In this round I calculated minimum direct gap and ionisation energy for 16 films with (001) faces using GPAW with HSE06@PBE, and I list the values here. Before these calculations, the structures had been relaxed with r2SCAN.

| crystal | crystal structure | film | minimum direct gap (eV) | ionisation energy (eV) |
|---|---|---|---|---|
| PtSnSe(001) | P2_13 | 9.5 Å | 1.0 | 5.571 |
| Li9Bi2Sb(001) | Immm | 7.0 Å | 1.0 | 4.395 |
| PbS(001) | rock salt | 8.9 Å | 1.5 | 4.819 |
| InCl(001) | Cmcm | 15.8 Å | 2.3 | 5.313 |
| Ag2CO3(001) | P2_1/m | 9.8 Å | 2.6 | 7.294 |
| InI(001) | Cmcm | 7.0 Å | 2.6 | 5.686 |
| ZnS(001) | P4_2/mnm | 15.2 Å | 3.5 | 6.848 |
| CsGaS2(001) | C2/c | 5.5 Å | 3.9 | 5.575 |
| GeO2(001) | P4_12_12 | 7.2 Å | 4.2 | 9.386 |
| Y2HfO5(001) | Cmcm | 5.4 Å | 4.2 | 5.193 |
| Ta2O5(001) | C2/c | 5.4 Å | 4.6 | 8.637 |
| SiGeO4(001) | C2 | 6.3 Å | 5.0 | 9.424 |
| HfO2(001) | Pbca | 15.1 Å | 5.2 | 8.353 |
| CaMoO4(001) | I4_1/a | 5.7 Å | 5.5 | 8.517 |
| PbF2(001) | Pnma | 11.5 Å | 5.9 | 7.346 |
| MgF2(001) | Pa-3 | 9.9 Å | 7.9 | 10.056 |

Broadly, a crystal with a higher ionisation energy also has a larger minimum direct gap in these results. I note an exception in Ag2CO3(001) compared with Y2HfO5(001): its ionisation energy is higher (7.294 eV versus 5.193 eV), while its minimum direct gap is smaller (2.6 eV versus 4.2 eV).

The same kind of exception appears for GeO2(001) and PbF2(001). With 9.386 eV, the ionisation energy of GeO2(001) is higher than the 7.346 eV of PbF2(001), yet the minimum direct gap of GeO2(001), 4.2 eV, is smaller than that of PbF2(001), 5.9 eV. PtSnSe(001) and CsGaS2(001) have nearly the same ionisation energy (5.571 eV and 5.575 eV), yet their minimum direct gap differs clearly, at 1.0 eV against 3.9 eV.